## Table of densities of states near the Fermi level for crystals of four elements

This report covers 13 crystals of four elements. Their densities of states near the Fermi level were obtained from LDA calculations carried out with GPAW. Before these calculations, the structures had already been relaxed with r2SCAN+D3(BJ). The mean atomic mass is not a calculated property here. It is taken straight from the composition given by the formula.

| crystal | structure | DOS within 0.2 eV of the Fermi level (states/eV per atom) | mean atomic mass (u) |
|---|---|---|---|
| InB2PN2 | P3m1 | 0.13 | 32.57 |
| TaWSeS3 | P3m1 | 0.43 | 89.99 |
| GaB2PN2 | P3m1 | 0.13 | 25.06 |
| HfTaSnS6 | P3m1 | 0.26 | 74.50 |
| AlB2PN2 | P3m1 | 0.12 | 17.93 |
| Pt3TeSe4S | Cm | 0.19 | 117.86 |
| TiTaTe2S2 | P-6m2 | 0.76 | 91.36 |
| ScNbTe2Se2 | P-6m2 | 1.00 | 91.83 |
| TaNbPdS6 | Cm | 0.16 | 63.63 |
| SiGeSb2Cl2 | Pmm2 | 0.38 | 69.19 |
| SiGeP2Cl2 | Pmm2 | 0.33 | 38.93 |
| ReWTe2Se2 | P3m1 | 0.62 | 130.53 |
| HfTiSe2S2 | Pm | 0.13 | 74.74 |

The density of states near the Fermi level spans the range from 0.12 states/eV per atom for AlB2PN2 to 1.00 states/eV per atom for ScNbTe2Se2. Crystals with a higher mean atomic mass tend to have a higher density of states near the Fermi level as well, though this is not a strict rule. An example that breaks the trend is HfTiSe2S2, which has a higher mean atomic mass than SiGeP2Cl2 (74.74 u and 38.93 u) but a density of states near the Fermi level that is lower (0.13 states/eV per atom and 0.33 states/eV per atom).